**Computed density, lattice parameter b and lattice parameter a in a set of crystals of space group Pmc2_1**

This table holds calculated density, lattice parameter b and lattice parameter a for 9 crystals of space group Pmc2_1. The method was TPSS, and the program VASP. The mean atomic mass requires no calculation of the kind described here. It is fixed by the formula.

\begin{tabular}{lrrrr}
\hline
crystal & mean atomic mass (u) & density (g/cm³) & b (Å) & a (Å) \\
\hline
Pd2SiGe & 78.39 & 8.44 & 6.27 & 3.42 \\
PtIrGe2 & 133.14 & 13.79 & 6.22 & 3.69 \\
ScInN2 & 46.95 & 5.12 & 6.17 & 3.58 \\
PdPtSiGe & 100.55 & 10.67 & 6.13 & 3.59 \\
Pt2SiGe & 122.72 & 12.89 & 6.07 & 3.66 \\
GaInN2 & 53.14 & 6.46 & 5.91 & 3.37 \\
InAlN2 & 42.45 & 5.43 & 5.81 & 3.31 \\
TaIrSi2 & 107.33 & 12.29 & 4.67 & 4.01 \\
TiIrSi2 & 74.06 & 8.76 & 4.67 & 3.82 \\
\hline
\end{tabular}

A higher density mostly goes together with a larger lattice parameter a in this table. Against the tendency, PtIrGe2 shows a higher density than TaIrSi2 (13.79 g/cm³ against 12.29 g/cm³) together with a smaller lattice parameter a (3.69 Å against 4.01 Å). Averaged over the 3 crystals that contain iridium, the lattice parameter a is 3.84 Å, against 3.49 Å for the remaining crystals.